We calculated the densities of states near the Fermi level of 17 crystals that contain aluminium with LDA, using CP2K, and the results are given below. Structural relaxation had been done separately, with PBEsol. Unlike the other columns, the mean atomic mass was fixed by the formula alone.

```
crystal             DOS within 0.2 eV of the Fermi level (states/eV per atom)  mean atomic mass (u)
Mg4AlSb (R-3m)                                                          0.190                  41.0
VAlC2 (P3m1)                                                            0.272                  25.5
Al2Co (Cmcm)                                                            0.486                  37.6
MnAl2Si (P6_3/mmc)                                                      0.439                  34.2
Al6CoNiCu2 (P3m1)                                                       0.225                  40.7
AlNi (Pnma)                                                             0.371                  42.8
ZnAl4Ni (I422)                                                          0.351                  38.7
Al2Cu (I4/mcm)                                                          0.334                  39.2
Al4Co3 (Cm)                                                             0.638                  40.7
TiAl6Mo (P4/mmm)                                                        0.360                  38.2
AlNi (P3m1)                                                             0.581                  42.8
YAl2Ge2 (P-3m1)                                                         0.305                  57.6
Zr2AlN (P6_3/mmc)                                                       0.371                  55.9
AlGaCo2 (Heusler)                                                       0.615                  53.6
AlNi3C (Pm-3m)                                                          0.410                  43.0
AlFe3 (Fm-3m)                                                           0.877                  48.6
Al4Ni3 (C2/m)                                                           0.486                  40.6
```

No clear relation between density of states near the Fermi level and mean atomic mass showed up in this table. AlFe3 had the highest density of states near the Fermi level, 0.877 states/eV per atom, and Mg4AlSb the lowest, 0.190 states/eV per atom.